Change in volume per atom and distance to the site's neighbours of point defects in crystals that contain oxygen

Using VASP 6.6.1 and PBEsol, the change in volume per atom and distance to the site's neighbours were calculated for 8 point defects in crystals that contain oxygen. The results are tabulated below.

```
crystal   crystal structure                                         defect  change in volume (%)  mean distance to neighbours (Å)
LaCrO3                 R-3c                     Sr-doped, cell of 40 atoms                −0.651                             2.68
W3MoO12                  P4                     As-doped, cell of 32 atoms                 7.166                             2.46
ScBO3                  R-3c                                         25% Sn                 3.795                             2.26
InCuO2                 R-3m                                         25% Sn                 1.646                             2.14
SiO2                 P3_121                                       11.1% Sb                 6.601                             1.97
ZnCu2O4            I4_1/amd                     Ga-doped, cell of 28 atoms                −0.214                             1.87
MgZn2O3                Imm2  25% Al, +1% biaxial strain in the (100) plane                −0.088                             1.81
Sr2Co2O5             P4/mmm                                          20% N                 0.045                             1.75
```

The changes in volume per atom range from −0.651 % for Sr-doped LaCrO3 to 7.166 % for As-doped W3MoO12. Within this table, knowing the distance to the site's neighbours of a crystal gives little indication of its change in volume per atom.